**Table of density and volume per atom for crystals of space group Pm**

For this report I calculated the density and volume per atom of 16 crystals of space group Pm with PBEsol, using VASP 6.6.1, and the results are collected in the table. The column with the mean atomic mass only depends on the formula, so it is not a calculated result.

```
crystal        density (g/cm³)  volume per atom (Å³)  mean atomic mass (u)
YSc4Al3N8                 4.53                10.588                  28.9
Sc2Ga3InN6                6.52                10.565                  41.5
ZrHfV2O8                  3.99                17.346                  41.6
TiNbVWO8                  6.46                10.781                  42.0
Zn3MoN4                   5.90                12.257                  43.5
Y2Sc3In3N8                6.37                12.525                  48.1
Ti2TaNbSi8                5.75                14.291                  49.5
AlGa4In3P8                4.23                22.015                  56.1
Ga2In2AsN3                5.66                17.837                  60.8
Ni3PdSiGe3                8.13                13.500                  66.1
Al6Sb5P                   4.01                27.667                  66.8
Cs2Mg2I3BrCl2             3.99                35.168                  84.6
Ge6Sn2TeSe7               5.96                23.577                  84.6
TiPtSiGe                  9.11                15.653                  85.9
In6Sb3As2P                5.54                30.830                 102.9
In2Ag3Au                 11.34                18.313                 125.0
```

In general I found that a higher mean atomic mass goes together with a larger volume per atom, but not in every case. For TiPtSiGe and AlGa4In3P8, the relation is reversed. The mean atomic mass of TiPtSiGe is higher (85.9 u against 56.1 u), but its volume per atom is smaller (15.653 Å³ against 22.015 Å³). The mean volume per atom is 26.837 Å³ among the 3 crystals that contain phosphorus and 16.339 Å³ among those that do not.